# Crystals that contain germanium: calculated band gaps

The following table summarizes the band gaps of 9 crystals that contain germanium, as calculated with GPAW at the GLLB-SC level. All calculations were performed on geometries previously relaxed with PBEsol. No calculation is involved in the mean atomic mass, which is fixed by the formula of each compound.

```
crystal              mean atomic mass (u)  band gap (eV)
Si4GeSnO12 (C2)                      27.5          6.817
GeO2 (P3_221)                        34.9          6.277
ZrSiGe2O8 (Cmmm)                     32.7          4.376
HfTiGe2O8 (Immm)                     41.6          3.568
Sr2Ca2SiGe (Pmn2_1)                  59.4          1.218
GePbSeS (Pmn2_1)                     97.7          0.826
CdGePbTe4 (I-4)                     128.9          0.570
Ge2TeSe (R-3m)                       88.0          0.410
GeSn3Te4 (R3m)                      117.4          0.229
```

In most cases, the band gap is smaller where the mean atomic mass is higher. Contrary to this tendency, GeO2 has a higher mean atomic mass than ZrSiGe2O8 (34.9 u against 32.7 u), while its band gap is larger (6.277 eV against 4.376 eV). The largest band gap in the table is found for Si4GeSnO12 (6.817 eV), and the smallest for GeSn3Te4 (0.229 eV).